# A table of density and mean nearest-neighbour distance for crystals that contain gold

For 16 crystals that contain gold, we calculate the density and mean nearest-neighbour distance with PET-MAD-S 1.6, running the calculations in UPET, and collect the results in the table below. The formula alone fixes the mean atomic mass, so this column is not a computed result.

| crystal | structure | mean atomic mass (u) | density (g/cm³) | mean nearest-neighbour distance (Å) |
|---|---|---|---|---|
| Zr3HfIn6Au6 | I-42m | 145.18 | 12.10 | 2.9976 |
| Au2PdBi | P4/mmm | 177.34 | 15.12 | 2.9225 |
| AuTe2I | Pmma | 144.77 | 7.56 | 2.8843 |
| Mg5Zn5AgAu | Pm | 62.77 | 5.82 | 2.7591 |
| In4AuIr | R-3m | 141.41 | 10.42 | 2.7467 |
| InAuPd | half-Heusler | 139.40 | 11.15 | 2.7246 |
| CuAuSn2 | R-3 | 124.48 | 9.90 | 2.6327 |
| Cu3AuPd2Sn6 | R3 | 109.39 | 9.11 | 2.6246 |
| LiGaAu | half-Heusler | 91.21 | 8.19 | 2.6213 |
| Cu2AgAu | P3m1 | 107.98 | 12.12 | 2.6067 |
| GaIn2AuP4 | Pmm2 | 77.53 | 5.58 | 2.4173 |
| Au2SiPbS4 | I222 | 94.68 | 6.50 | 2.2960 |
| Al2Au2C3 | R3m | 69.13 | 8.60 | 2.0112 |
| Au2O3 | Fdd2 | 88.39 | 11.10 | 1.9831 |
| CuAuO2 | R-3m | 73.13 | 8.52 | 1.8984 |
| NaAuRe2O8 | I-4 | 60.03 | 7.09 | 1.8638 |

Where the mean nearest-neighbour distance is larger, the mean atomic mass tends to be higher too. Compare Mg5Zn5AgAu with Cu2AgAu. The mean nearest-neighbour distance is larger for Mg5Zn5AgAu, 2.7591 Å against 2.6067 Å, and still the mean atomic mass of Mg5Zn5AgAu is lower: 62.77 u against 107.98 u.

Between NaAuRe2O8, at 1.8638 Å, and Zr3HfIn6Au6, at 2.9976 Å, lie the mean nearest-neighbour distances of all the other crystals. Compare Mg5Zn5AgAu and InAuPd: almost equal in mean nearest-neighbour distance (2.7591 Å and 2.7246 Å), they part ways in mean atomic mass (62.77 u and 139.40 u).